Crystals of two elements compared by density and mean nearest-neighbour distance

Below you'll find density and mean nearest-neighbour distance for 17 crystals of two elements. These are calculated values (MACE-MPA-0, run in MACE). The mean atomic mass column comes straight from the formula, not from the calculations.

| crystal | structure | density (g/cm³) | mean nearest-neighbour distance (Å) | mean atomic mass (u) |
|---|---|---|---|---|
| CoF3 | ReO3 type | 3.325 | 1.934 | 29.0 |
| ScNb | P-3m1 | 5.356 | 2.959 | 68.9 |
| AuBr | rock salt | 9.273 | 2.916 | 138.4 |
| Sc2O3 | P-42_1c | 3.115 | 2.017 | 27.6 |
| AlH3 | Pnnm | 1.259 | 1.719 | 7.5 |
| ZrSb2 | Fddd | 8.059 | 3.043 | 111.6 |
| LuAu2 | I4/mmm | 15.607 | 2.953 | 189.6 |
| RuGe | P6_3/mmc | 7.733 | 2.423 | 86.8 |
| Li3Sb | P6_3/mmc | 3.015 | 2.692 | 35.6 |
| NiAg3 | I4/mmm | 9.802 | 2.837 | 95.6 |
| MnZn | CsCl type | 7.276 | 2.613 | 60.2 |
| Si7Sn | P3m1 | 2.946 | 2.406 | 39.4 |
| In3Ru | P4_2/mnm | 8.126 | 2.685 | 111.4 |
| Cs2Pt | P6_3/mmc | 6.063 | 3.601 | 153.6 |
| LuAu4 | I4/m | 16.876 | 2.978 | 192.6 |
| LaI | NiAs type | 6.608 | 3.348 | 132.9 |
| Ru3Sb | Pmmn | 11.795 | 2.735 | 106.2 |

- The mean nearest-neighbour distance ranges from 1.719 Å for AlH3 up to 3.601 Å for Cs2Pt.
- As a rule, a larger mean nearest-neighbour distance goes along with a higher mean atomic mass in this table, though it doesn't hold for every pair.
- ScNb and In3Ru go against it. The mean nearest-neighbour distance of ScNb is larger than that of In3Ru (2.959 Å and 2.685 Å), but the mean atomic mass of ScNb is lower: 68.9 u compared with 111.4 u.